# Summary of work function and density of states near the Fermi level across films with (111) faces

Below are 6 films with (111) faces with their work function and density of states near the Fermi level. All values were calculated with PBE+D3(BJ) in GPAW. Bear in mind that the structures were relaxed with a different method, PBEsol, before these runs.

```
crystal       crystal structure                    film  work function (eV)  DOS within 0.2 eV of the Fermi level (states/eV per atom)
Li2ZnCd(111)                  –  8 Å, Zn at the surface                 2.7                                                        0.5
In2Au(111)         antifluorite                  15.1 Å                 4.0                                                        0.4
Au(111)                     fcc                  18.8 Å                 5.2                                                        0.3
Mg3Cd(111)           Cu3Au type                  12.7 Å                 3.9                                                        0.5
Li2InCd(111)                  –  8 Å, In at the surface                 4.2                                                        0.4
LiCd(111)                     –  8 Å, Cd at the surface                 4.0                                                        0.4
```

The table suggests that the work function tends to be smaller in crystals whose density of states near the Fermi level is higher, at least as a rule. The work function ranges from 2.7 eV for Li2ZnCd(111) up to 5.2 eV for Au(111).